Here we have 17 films with (001) faces, and for each one the table lists the minimum direct gap and electron affinity, which we calculated with WC in GPAW 26.7.0. Before these calculations, the crystal structures had already been relaxed with PBEsol.

| crystal | crystal structure | film | minimum direct gap (eV) | electron affinity (eV) |
|---|---|---|---|---|
| Ti3Se2O4(001) | – | 7 Å, Se at the surface | 0.54 | 5.619 |
| Sc3Al2N5(001) | – | 11 Å, Al at the surface | 0.23 | 5.159 |
| TiO2(001) | – | 7 Å, O at the surface | 1.79 | 4.825 |
| Ge2PbSe3(001) | – | 9 Å, Ge at the surface | 0.61 | 4.696 |
| Mg2PbSe3(001) | – | 9 Å, Mg at the surface | 0.74 | 4.688 |
| Sn2PbSe3(001) | – | 9 Å, Sn at the surface | 0.25 | 4.094 |
| Na3PTeS3(001) | – | 14 Å, Te at the surface | 1.64 | 3.987 |
| Si(001) | diamond | 9.5 Å, H-capped | 1.27 | 3.743 |
| SiGeN2O(001) | P2_1 | 9.6 Å | 2.97 | 3.672 |
| Na3PSeS3(001) | – | 14 Å, Se at the surface | 2.13 | 3.633 |
| MgZnO2(001) | – | 11 Å, Zn at the surface | 2.84 | 3.101 |
| BaSnPbO4(001) | – | 13 Å, Pb at the surface | 2.78 | 2.852 |
| MgS(001) | rock salt | 12.9 Å | 3.16 | 2.734 |
| Sc2AlN3(001) | Immm | 18.3 Å | 0.69 | 2.724 |
| Na3PS3O(001) | – | 14 Å, O at the surface | 2.40 | 2.426 |
| Ba2SnO4(001) | – | 13 Å, Ba at the surface | 2.59 | 1.263 |
| KF(001) | rock salt | 21.3 Å | 5.38 | 0.673 |

Now compare minimum direct gap with electron affinity: crystals with a larger minimum direct gap mostly have a smaller electron affinity. Against the trend, SiGeN2O(001) has a larger minimum direct gap than Sc2AlN3(001), 2.97 eV against 0.69 eV, and an electron affinity that is larger, 3.672 eV against 2.724 eV. Going by the trend, TiO2(001) has the larger minimum direct gap, 1.79 eV against 0.25 eV for Sn2PbSe3(001), so one would expect the usual ordering in electron affinity. It does not hold here either, since 4.825 eV for TiO2(001) is larger than 4.094 eV for Sn2PbSe3(001). Averaged over the 5 crystals that contain selenium, the minimum direct gap is 0.85 eV, while the others come to 2.31 eV.